**Point defects in crystals that contain oxygen and their maximum shift of a host atom and outward shift of the neighbours**

The table below gives the maximum shift of a host atom and outward shift of the neighbours of 13 point defects in crystals that contain oxygen. All values come from MACE-MPA-0 calculations carried out in MACE.

\begin{tabular}{lrrrr}
\hline
crystal & crystal structure & defect & max. shift of a host atom (Å) & mean outward shift of neighbours (Å) \\
\hline
In2SiGeO7 & Cm & O vacancy (site 3 of 5), cell of 32 atoms & 0.58 & -0.38 \\
PdSeO3 & – & O vacancy (3-fold site), sheet, cell of 19 atoms & 0.47 & -0.30 \\
Al2O3 & R-3 & Al vacancy (site 2 of 3), cell of 39 atoms & 0.40 & 0.10 \\
Ca3BAsO3 & P6\_3/mmc & Ca vacancy (6-fold site), cell of 47 atoms & 0.25 & 0.11 \\
Ba3ZnRu2O9 & P-3m1 & Ru vacancy, cell of 29 atoms & 0.23 & 0.22 \\
Be5SO4 & R3m & O vacancy (site 3 of 4), cell of 39 atoms & 0.23 & 0.21 \\
ZnCd3O4 & P-43m & Cd vacancy, cell of 31 atoms & 0.20 & 0.20 \\
La5YO9 & Cm & O vacancy (site 5 of 9), cell of 29 atoms & 0.20 & 0.09 \\
Sr2TiMnO6 & Fm-3m & Ti vacancy, cell of 39 atoms & 0.18 & 0.09 \\
Ba2PdO3 & Immm & O vacancy (next to 2 Pd), cell of 29 atoms & 0.15 & -0.15 \\
Li2MgMn3O8 & R-3m & Li vacancy, cell of 27 atoms & 0.14 & 0.03 \\
Re3MoO12 & Im-3m & O vacancy (next to 1 Mo and 1 Re), cell of 31 atoms & 0.11 & 0.05 \\
Ti2MnNiO6 & R3 & Mn-on-Ni antisite, cell of 40 atoms & 0.07 & 0.05 \\
\hline
\end{tabular}

The outward shift of the neighbours spans a range from -0.38 Å for the O vacancy in In2SiGeO7 to 0.22 Å for the Ru vacancy in Ba3ZnRu2O9. The data reveal no systematic link between the outward shift of the neighbours and the maximum shift of a host atom.